**Calculated gap between filled and empty levels, maximum shift of a host atom and outward shift of the neighbours of point defects in crystals that contain selenium**

The following table reports calculated gap between filled and empty levels, maximum shift of a host atom and outward shift of the neighbours for 6 point defects in crystals that contain selenium. The calculations were made with r2SCAN, and the unnamed code was used throughout.

```
crystal      crystal structure                                            defect  gap between filled and empty levels (eV)  max. shift of a host atom (Å)  mean outward shift of neighbours (Å)
Al4CdP4Se                  R3m  Al-on-P antisite (site 1 of 4), cell of 40 atoms                                      0.00                          0.225                                   0.2
GaInCdSe4                  I-4               In-on-Cd antisite, cell of 35 atoms                                      0.00                          0.052                                   0.0
CaSeO4                  I4_1/a                      Ca vacancy, cell of 23 atoms                                      0.04                          0.218                                   0.0
Sn4Pb2Se3S3                 Pm         S vacancy (site 1 of 3), cell of 23 atoms                                      0.53                          0.294                                  −0.2
Hg6TeSe5                  P3m1        Hg vacancy (site 3 of 6), cell of 35 atoms                                      0.00                          0.272                                  −0.2
ZnCd3HgSe5                  Cm        Se vacancy (site 6 of 6), cell of 39 atoms                                      1.32                          0.936                                  −0.4
```

Taken as a whole, the table shows a larger gap between filled and empty levels for crystals whose maximum shift of a host atom is larger. The tendency does not hold for the Hg vacancy in Hg6TeSe5 and the Ca vacancy in CaSeO4. With a maximum shift of a host atom of 0.272 Å, the Hg vacancy in Hg6TeSe5 lies above the Ca vacancy in CaSeO4 at 0.218 Å, yet the gap between filled and empty levels of the Hg vacancy in Hg6TeSe5 is smaller, with 0.00 eV against 0.04 eV.